### Crystals of space group Cmcm that contain fluorine compared by minimum direct gaps

None of the numbers in this table were measured. They are the minimum direct gaps of 7 crystals of space group Cmcm that contain fluorine, computed with HSE06 in VASP 6.6.1. Before these calculations, each structure was relaxed with another method, PBEsol. Unlike the other columns, the mean atomic mass requires no calculation of the crystal. The formula alone fixes it.

```
crystal,minimum direct gap (eV),mean atomic mass (u)
BiCN2F,2.41,53.6
ScCN2F,3.14,20.8
LiBF4,10.96,15.6
AgBF4,5.36,32.4
LaCN2F,3.89,39.6
RbBF4,9.81,28.7
NaBF4,10.57,18.3
```

The largest minimum direct gap belongs to LiBF4 (10.96 eV), while BiCN2F has the smallest (2.41 eV). As a rule of thumb, the minimum direct gap runs against the mean atomic mass here. A crystal whose mean atomic mass is higher mostly has a minimum direct gap that is smaller. The tendency does not hold everywhere. Compared with ScCN2F, AgBF4 has a higher mean atomic mass (32.4 u against 20.8 u) but a larger minimum direct gap (5.36 eV against 3.14 eV). Of the crystals in the table, 4 contain boron. Their mean minimum direct gap is 9.18 eV, against 3.15 eV for the others.